**Table of band gaps for crystals that contain lithium**

The table lists the band gaps of 12 crystals that contain lithium, calculated with RPBE+D3 in GPAW 26.7.0. Structures had been relaxed with PBE before these calculations. The mean atomic mass column follows directly from each formula.

<table>
<tr><th>crystal</th><th>structure</th><th>band gap (eV)</th><th>mean atomic mass (u)</th></tr>
<tr><td>Na3LiC2O6</td><td>Cm</td><td>4.120</td><td>16.3</td></tr>
<tr><td>NaLi3C2O6</td><td>C2/m</td><td>4.292</td><td>13.7</td></tr>
<tr><td>Li2AgF3</td><td>P6_3/mcm</td><td>1.835</td><td>29.8</td></tr>
<tr><td>Li2AgF3</td><td>C2/m</td><td>2.256</td><td>29.8</td></tr>
<tr><td>LiHF2</td><td>R-3m</td><td>8.416</td><td>11.5</td></tr>
<tr><td>LiMg6GaO8</td><td>P4/mmm</td><td>2.503</td><td>21.9</td></tr>
<tr><td>RbLiBi2O4</td><td>C2</td><td>2.356</td><td>71.8</td></tr>
<tr><td>Li2CO3</td><td>C2/m</td><td>4.597</td><td>12.3</td></tr>
<tr><td>Li2PbPN</td><td>P4/mmm</td><td>0.000</td><td>53.2</td></tr>
<tr><td>NaLiCO3</td><td>C2/m</td><td>4.497</td><td>15.0</td></tr>
<tr><td>LiZnN</td><td>half-Heusler</td><td>0.531</td><td>28.8</td></tr>
<tr><td>Li2AgF3</td><td>P-3m1</td><td>2.137</td><td>29.8</td></tr>
</table>

Crystals with a higher mean atomic mass mostly have a smaller band gap. RbLiBi2O4 goes against this: its mean atomic mass is higher than that of LiZnN (71.8 u against 28.8 u), yet its band gap is larger (2.356 eV against 0.531 eV).

Measured band gaps are usually larger than those calculated with RPBE+D3.